### Formation energy, minimum direct gap and mean nearest-neighbour distance of crystals of space group Pm that contain nitrogen

For 9 crystals of space group Pm that contain nitrogen, the table gives formation energy, minimum direct gap and mean nearest-neighbour distance. The values come from r2SCAN calculations that I run in VASP. The mean atomic mass is taken from the formula, not from the calculations.

| crystal | formation energy (eV/atom) | minimum direct gap (eV) | mean atomic mass (u) | mean nearest-neighbour distance (Å) |
|---|---|---|---|---|
| AlGaB4N6 | -0.9283 | 3.446 | 18.7 | 1.59 |
| Zr3SiGe2N8 | -1.0131 | 2.434 | 39.9 | 1.88 |
| Al2Ga3InN6 | -0.8625 | 1.889 | 38.5 | 1.92 |
| Sc3Ga3In2N8 | -0.9415 | 1.697 | 42.9 | 2.02 |
| AlInB2N4 | -0.7488 | 1.293 | 27.4 | 1.61 |
| SiGeSn4N8 | -0.0721 | 1.280 | 49.1 | 1.89 |
| Sc2ZnSnN4 | -0.9856 | 1.276 | 41.3 | 2.06 |
| YGaIn2N4 | -0.6201 | 1.076 | 55.5 | 2.07 |
| ZnGa2SnN4 | -0.3488 | 0.606 | 47.4 | 1.96 |

Of all the crystals here, YGaIn2N4 comes out with the largest mean nearest-neighbour distance (2.07 Å), while AlGaB4N6 has the smallest (1.59 Å). The mean atomic mass and the mean nearest-neighbour distance mostly go together. A higher mean atomic mass usually comes with a larger mean nearest-neighbour distance. Compare SiGeSn4N8 with Sc2ZnSnN4. The mean atomic mass is 49.1 u for SiGeSn4N8 and 41.3 u for Sc2ZnSnN4. The mean nearest-neighbour distance is 1.89 Å and 2.06 Å. So SiGeSn4N8 has the higher mean atomic mass and yet the smaller mean nearest-neighbour distance.